# Crystals that contain cadmium: bulk modulus, elastic constant C11 and formation energy

Here I have collected bulk modulus, elastic constant C11 and formation energy for 8 crystals that contain cadmium. All values were calculated with optB88-vdW, using SIESTA.

\begin{tabular}{lrrrr}
\hline
crystal & structure & bulk modulus (GPa) & C11 (GPa) & formation energy (eV/atom) \\
\hline
CaCdPF & P4/nmm & 63 & 132.3 & -1.956 \\
CdPbPF & P4/nmm & 57 & 109.5 & -0.955 \\
CdS & wurtzite & 58 & 79.9 & -0.805 \\
CdHgS2 & P3m1 & 55 & 73.2 & -0.575 \\
CdTe & wurtzite & 39 & 52.9 & -0.381 \\
LaCd & CsCl type & 53 & 61.3 & -0.343 \\
CdPSe3 & R-3 & 33 & 79.3 & -0.306 \\
CdAsSe3 & R-3 & 33 & 75.7 & -0.197 \\
\hline
\end{tabular}

There is a tendency for the bulk modulus to go down as the formation energy goes up, with some exceptions. Compare CdS and CdPbPF: formation energy -0.805 eV/atom and -0.955 eV/atom, bulk modulus 58 GPa and 57 GPa. Here the crystal with the higher formation energy has the higher bulk modulus, against the trend.